# Table of mean nearest-neighbour distance and band gap for films with (110) faces that contain copper

This file holds mean nearest-neighbour distance and band gap for 10 films with (110) faces that contain copper. The values come from PBE calculations run in CP2K 2026.2.

```
crystal,crystal structure,film,mean nearest-neighbour distance (Å),band gap (eV)
AlCuS2(110),I-42d,3.8 Å,2.2221,2.707
LiCuCl2(110),–,"7 Å, Cu at the surface",2.3314,1.228
GaCuSe2(110),I-42d,5.9 Å,2.4037,0.737
AlNi2Cu(110),–,"8 Å, Cu at the surface",2.4284,0.000
InCuSe2(110),I-42d,6.2 Å,2.4523,0.878
Al2NiCu(110),P4/mmm,4.1 Å,2.4874,0.000
Zr2CuPt(110),–,"9 Å, Cu at the surface",2.7542,0.000
Zr4CuAgPt2(110),–,"9 Å, Ag at the surface",2.8117,0.000
Zr4CuAuPt2(110),–,"9 Å, Au at the surface",2.8155,0.000
LiZr4CuPt2(110),–,"9 Å, Li at the surface",2.8560,0.000
```

The largest mean nearest-neighbour distance belongs to LiZr4CuPt2(110) (2.8560 Å). The smallest mean nearest-neighbour distance belongs to AlCuS2(110) (2.2221 Å). Crystals with a larger mean nearest-neighbour distance mostly have a smaller band gap. There are exceptions. The trend does not hold for InCuSe2(110) and GaCuSe2(110). Mean nearest-neighbour distance: 2.4523 Å for InCuSe2(110), 2.4037 Å for GaCuSe2(110). Band gap: 0.878 eV for InCuSe2(110), 0.737 eV for GaCuSe2(110). So InCuSe2(110) has the larger mean nearest-neighbour distance, but its band gap is larger.